**Volume per atom and elastic constant C44 for a set of crystals that contain scandium**

I run PET-MAD-S 1.6 calculations in UPET for 12 crystals that contain scandium, and the table shows the resulting volume per atom and elastic constant C44. I include the mean atomic mass for comparison, but it comes straight from the formula, not from the calculations.

| crystal | structure | volume per atom (Å³) | C44 (GPa) | mean atomic mass (u) |
|---|---|---|---|---|
| KBa6Sc | P-6m2 | 55.6 | 0.9 | 114 |
| ScAlAs2 | P3m1 | 25.7 | 5.1 | 55 |
| ScAlAs2 | P-4m2 | 25.6 | 6.4 | 55 |
| ScTa5 | P-62m | 19.1 | 8.3 | 158 |
| Sc2TaVO8 | I-4 | 10.7 | 20.6 | 37 |
| CuScO2 | R-3m | 12.7 | 23.5 | 35 |
| NaSc2AgSe4 | P4/mmm | 21.5 | 38.6 | 67 |
| ScIrAs | P-62m | 16.4 | 56.5 | 104 |
| Sc2AlInN4 | R3m | 10.8 | 131.1 | 36 |
| Y2Sc5InN8 | P4/mmm | 12.4 | 137.1 | 39 |
| ScTaC2 | R-3m | 11.8 | 176.0 | 62 |
| Sc2AlN3 | P4/mmm | 10.4 | 196.6 | 26 |

Of all the crystals here, Sc2AlN3 comes out with the highest elastic constant C44 (196.6 GPa), while KBa6Sc has the lowest (0.9 GPa). The volume per atom and the elastic constant C44 mostly run against each other. A larger volume per atom usually comes with a lower elastic constant C44.

Against this tendency, ScIrAs has a larger volume per atom than Sc2TaVO8 (16.4 Å³ against 10.7 Å³) and yet a higher elastic constant C44 (56.5 GPa against 20.6 GPa). The volume per atom hardly separates Sc2TaVO8 (10.7 Å³) from Sc2AlInN4 (10.8 Å³), while the elastic constant C44 does: 20.6 GPa for Sc2TaVO8, 131.1 GPa for Sc2AlInN4. Averaged over the crystals that contain nitrogen, 3 in all, the elastic constant C44 is 154.9 GPa. For the rest it is 37.3 GPa.

Calculations of this kind cannot show that all of these crystals can be made. Some of them exist only on paper.